Below are 10 crystals that contain indium with their formation energy, density and minimum direct gap. The values come from calculations with r2SCAN, run in the unnamed plane-wave code. These calculations do not show whether all of these crystals can be made. Some exist only on paper.

| crystal | formation energy (eV/atom) | density (g/cm³) | minimum direct gap (eV) |
|---|---|---|---|
| AlGaInAs3 (P6_3mc) | -0.454 | 4.90 | 0.59 |
| InCu2BS4 (I-4) | -0.535 | 4.53 | 1.58 |
| GaIn2N3 (Imm2) | -0.241 | 6.71 | 0.35 |
| NbInO4 (P2/c) | -2.511 | 6.22 | 3.88 |
| Ga4InN5 (R-3m) | -0.082 | 7.69 | 1.51 |
| In2CdSiO6 (R-3) | -1.929 | 6.81 | 2.03 |
| InP (wurtzite) | -0.372 | 4.70 | 1.10 |
| Al2In3N5 (I-4m2) | -0.629 | 5.84 | 0.85 |
| Al2Ga3InN6 (Cm) | -0.842 | 5.47 | 2.26 |
| Ca2In2O5 (Pmm2) | -2.302 | 4.63 | 1.89 |

The minimum direct gap ranges from 0.35 eV for GaIn2N3 to 3.88 eV for NbInO4. Crystals with a higher formation energy mostly have a smaller minimum direct gap.

Ga4InN5 is an exception. Its formation energy is higher than that of AlGaInAs3 (-0.082 eV/atom against -0.454 eV/atom). But its minimum direct gap is larger: 1.51 eV against 0.59 eV. Among the crystals, 3 contain oxygen. On average, their minimum direct gap is 2.60 eV. The remaining crystals average 1.18 eV.